Computed minimum optical phonon frequency and lattice parameter b of crystals of space group C222 that contain silicon

The data cover 11 crystals of space group C222 that contain silicon. Their minimum optical phonon frequency and lattice parameter b were computed in the unnamed plane-wave code at the PBEsol level.

```
crystal	min. optical phonon at Γ (cm⁻¹)	b (Å)
HfSi3O8	134	9.021
Ti2NbSi4Ge2	120	8.272
Ti2TaSi4Ge2	113	8.267
TiNb2Si6	129	8.228
Nb2VSi6	146	8.187
Ti2VSi4Ge2	119	8.173
Ti2TaSi6	118	8.140
NbW2Si6	149	8.038
NbV2Si6	150	7.972
W2MoSi6	156	7.930
WMo2Si6	170	7.922
```

Crystals with a higher minimum optical phonon frequency mostly have a smaller lattice parameter b. This is a tendency, and exceptions occur. HfSi3O8 and Ti2TaSi6 go against this tendency. HfSi3O8 has the higher minimum optical phonon frequency of the two (134 cm⁻¹ against 118 cm⁻¹). Yet its lattice parameter b is larger (9.021 Å against 8.140 Å). The largest lattice parameter b in the table belongs to HfSi3O8, at 9.021 Å. The smallest belongs to WMo2Si6, at 7.922 Å. In the series Ti2VSi4Ge2 8.173 Å, Ti2NbSi4Ge2 8.272 Å, Ti2TaSi4Ge2 8.267 Å, only one element changes, moving down its group. The lattice parameter b rises at some steps and falls at others. Among the crystals, 3 contain tungsten. Their mean lattice parameter b is 7.963 Å, against 8.283 Å for the rest.